Computed effective hole mass and minimum direct gap of selected crystals that contain zinc

For 8 crystals that contain zinc, the table reports the effective hole mass and minimum direct gap, computed at the PBE level in VASP 6.6.1. The geometries used here were obtained from an earlier relaxation with r2SCAN. The mean atomic mass is determined by the formula and is therefore independent of the method used.

```json
[
  {"crystal": "ZnSiN2 (R-3m)", "mean atomic mass (u)": 30, "hole mass (mₑ)": 0.68, "minimum direct gap (eV)": 2.8},
  {"crystal": "Mg6ZnO7 (R-3m)", "mean atomic mass (u)": 23, "hole mass (mₑ)": 1.59, "minimum direct gap (eV)": 3.6},
  {"crystal": "ZnAg2SnS4 (Pmn2_1)", "mean atomic mass (u)": 66, "hole mass (mₑ)": 0.29, "minimum direct gap (eV)": 0.4},
  {"crystal": "Mg4ZnO5 (C2/m)", "mean atomic mass (u)": 24, "hole mass (mₑ)": 1.24, "minimum direct gap (eV)": 4.0},
  {"crystal": "ZnCdSnO3 (Pmm2)", "mean atomic mass (u)": 57, "hole mass (mₑ)": 1.03, "minimum direct gap (eV)": 0.8},
  {"crystal": "TiZnCu2Se4 (I-42m)", "mean atomic mass (u)": 70, "hole mass (mₑ)": 1.49, "minimum direct gap (eV)": 0.6},
  {"crystal": "Zn4Te3Se (I-42m)", "mean atomic mass (u)": 90, "hole mass (mₑ)": 0.20, "minimum direct gap (eV)": 1.2},
  {"crystal": "Zn2Pb3Te4Se (C2/m)", "mean atomic mass (u)": 134, "hole mass (mₑ)": 0.37, "minimum direct gap (eV)": 0.4}
]
```

Crystals with a larger minimum direct gap tend to have a lower mean atomic mass, although the relation is not strict. One case that departs from this is Zn4Te3Se, whose minimum direct gap of 1.2 eV exceeds the 0.4 eV of ZnAg2SnS4, while its mean atomic mass of 90 u is higher than the 66 u of ZnAg2SnS4. The 3 crystals that contain oxygen have a mean minimum direct gap of 2.8 eV, compared with 1.1 eV for the others.